A table of distance to the site's neighbours and change in volume per atom for point defects in crystals that contain selenium

We start with 9 point defects in crystals that contain selenium. Their distance to the site's neighbours and change in volume per atom were calculated with PBE+D3(BJ) in VASP 6.6.1, and the table shows the results.

```
crystal      crystal structure                                           defect  mean distance to neighbours (Å)  change in volume (%)
NbW2MoSe8                 P3m1                        P-doped, cell of 36 atoms                            2.420                  -0.8
Ga4TeSe3                  P3m1                                         8.33% As                            2.434                  -0.4
MoSeS                      R3m   25% Cl, −3% biaxial strain in the (0001) plane                            2.462                   1.2
Ga4Te3Se                  P3m1                       Sb-doped, cell of 32 atoms                            2.598                  -1.2
Sn3Se5S                   P3m1                        P-doped, cell of 36 atoms                            2.608                  -1.8
Sb2Te2Se                  R-3m  7.14% P, +2% biaxial strain in the (0001) plane                            2.659                  -1.2
Hf4Te3Se3S2               P3m1                       Ta-doped, cell of 36 atoms                            2.718                  -1.3
W3MoSe5S3                 P3m1                        I-doped, cell of 36 atoms                            2.795                   1.1
Sn2SeS3                   P3m1                                          16.7% I                            3.098                   6.2
```

Sn2SeS3 with 16.7% I stands out with the largest distance to the site's neighbours in the table (3.098 Å), while the smallest distance to the site's neighbours belongs to P-doped NbW2MoSe8 (2.420 Å). There is no obvious tendency connecting change in volume per atom and distance to the site's neighbours in this table, so one cannot be used to guess the other. The mean distance to the site's neighbours is 2.736 Å for the 5 crystals that contain sulfur and 2.528 Å for all other crystals in the table.